Calculated Fermi velocities of crystals of two elements

The table lists the Fermi velocities of 14 crystals of two elements, calculated with BLYP in VASP. Before these calculations, the structures had been relaxed using PBE. Unlike the other columns, the mean atomic mass is fixed by the formula and was not calculated.

```
crystal   structure  mean Fermi velocity (×10⁵ m/s)  mean atomic mass (u)
TiS         WC type                             2.1                 39.96
TiSn          P-3m1                             2.3                 83.29
FeNi3        I4/mmm                             2.4                 57.98
FeNi3         Fm-3m                             2.6                 57.98
FeNi3    Cu3Au type                             3.0                 57.98
AlFe      CsCl type                             3.1                 41.41
TaSn          P-3m1                             3.8                149.83
TiCu         P4/nmm                             3.8                 55.71
SiSn          P-3m1                             4.1                 73.40
GeSn           R-3m                             5.0                 95.67
GaBi         P4/nmm                             6.2                139.35
CrTe      rock salt                             6.8                 89.80
CuPt           R-3m                             7.7                129.31
InAg3    Cu3Au type                            11.9                109.61
```

Of the crystals listed, InAg3 has the highest Fermi velocity (11.9 ×10⁵ m/s) and TiS the lowest (2.1 ×10⁵ m/s). Crystals with a higher mean atomic mass generally have a higher Fermi velocity as well, though not without exception.

TiSn and TiCu run against this trend. The mean atomic mass of TiSn is higher (83.29 u versus 55.71 u), while its Fermi velocity is lower (2.3 ×10⁵ m/s versus 3.8 ×10⁵ m/s). Among the 4 crystals that contain iron, the Fermi velocity averages 2.8 ×10⁵ m/s. Among the remaining crystals it averages 5.4 ×10⁵ m/s.